**Formation energy and effective electron mass for a set of crystals of space group Pm that contain nitrogen**

The following table collects calculated values of the formation energy and effective electron mass for 11 crystals of space group Pm that contain nitrogen. Each value was obtained with r2SCAN, as implemented in the unnamed code.

| crystal | formation energy (eV/atom) | electron mass (mₑ) |
|---|---|---|
| GeSn5N8 | 0.182 | 0.13 |
| GaIn2BN4 | −0.117 | 0.14 |
| Ge3Sn3N8 | 0.081 | 0.17 |
| Ge2SnN4 | 0.041 | 0.20 |
| MgScGaSnN4 | −0.819 | 0.24 |
| Y2ScIn3N6 | −0.948 | 0.30 |
| YScAlGaN4 | −1.390 | 0.32 |
| Si2SnN4 | −0.603 | 0.40 |
| Sc4GaInN6 | −1.432 | 0.47 |
| Y2Sc3InN6 | −1.625 | 0.50 |
| ScAlB2N4 | −1.132 | 1.96 |

Where the formation energy is higher, the effective electron mass is mostly smaller. The tendency does not hold for Si2SnN4 and Y2ScIn3N6. Of the two, Si2SnN4 has the higher formation energy, at −0.603 eV/atom compared with −0.948 eV/atom. Its effective electron mass, however, is larger: 0.40 mₑ compared with 0.30 mₑ. ScAlB2N4 and Sc4GaInN6 likewise do not follow the tendency. With −1.132 eV/atom, ScAlB2N4 has a higher formation energy than Sc4GaInN6, which reaches −1.432 eV/atom. The effective electron mass of ScAlB2N4 is nonetheless larger, at 1.96 mₑ against 0.47 mₑ. Not all of these crystals are necessarily possible to make. Calculations of this kind cannot show this, and some crystals exist only on paper.